Calculations with MACE-MPA-0 in MACE 0.3.16 were carried out for 8 point defects in crystals that contain antimony. The table lists the resulting outward shift of the neighbours, defect formation energy and maximum shift of a host atom.

```
crystal,crystal structure,defect,mean outward shift of neighbours (Å),defect formation energy (eV),max. shift of a host atom (Å)
Al5GaSb6,Cm,"Sb vacancy (site 4 of 6), cell of 35 atoms",-0.6,3.0,0.7
ZrTiAl2Sb2,F222,"Zr vacancy, cell of 35 atoms",-0.1,2.5,0.2
InPt6Sb,P4/mmm,"In vacancy, cell of 31 atoms",-0.1,2.3,0.1
Al4GaSb5,R3m,"Ga vacancy, cell of 39 atoms",-0.3,1.6,0.3
GeSb2Te3Se,–,"Ge-on-Se antisite, sheet, cell of 28 atoms",-0.1,1.4,0.2
Ga2SbP,R3m,"Ga-on-P antisite, cell of 28 atoms",0.0,0.9,0.1
K2Hg2BiSb,P-6m2,"Bi vacancy, cell of 23 atoms",-0.4,0.5,0.4
In4SbP3,Amm2,"P-on-Sb antisite, cell of 32 atoms",-0.2,-0.5,0.2
```

The data showed no consistent trend between the maximum shift of a host atom and the defect formation energy. Averaged over the 3 crystals that contain aluminium, the defect formation energy was 2.4 eV. For the rest it was 0.9 eV. The upper end of the defect formation energy range was 3.0 eV, for the Sb vacancy in Al5GaSb6. The lower end was -0.5 eV, for the P-on-Sb antisite in In4SbP3. Defect energies were computed for neutral defects, with atoms exchanged against the pure elements.